Calculated elastic constant C33, Young's modulus and band gap of crystals of four elements

We begin with a table of 9 crystals of four elements, giving the elastic constant C33, Young's modulus and band gap of each as calculated with PBEsol+D3 in the program SIESTA 5.4.2.

```
crystal             C33 (GPa)  Young's modulus (GPa)  band gap (eV)
Mg2HgTe2Se (I-4m2)       42.1                   29.2            1.0
MgCd3Se2S2 (P3m1)        93.5                   36.2            1.1
AgBiPCl (R3m)            72.9                   47.1            0.5
ZnCd3SeS3 (R3m)         115.6                   50.7            1.3
AlInBiP (P3m1)          116.0                   62.3            0.0
AlTlAsP (R3m)           119.0                   79.6            0.3
Sr2Au2AsP (P-6m2)        79.9                   98.3            0.0
MgGaInO4 (R3m)          234.6                  153.0            2.0
SiBPN4 (R3)             344.2                  210.9            4.0
```

As a general tendency, where the elastic constant C33 is higher, the Young's modulus is higher too. Compare ZnCd3SeS3 with Sr2Au2AsP: ZnCd3SeS3 has the higher elastic constant C33, 115.6 GPa as against 79.9 GPa, and yet its Young's modulus (50.7 GPa) is lower than that of Sr2Au2AsP (98.3 GPa).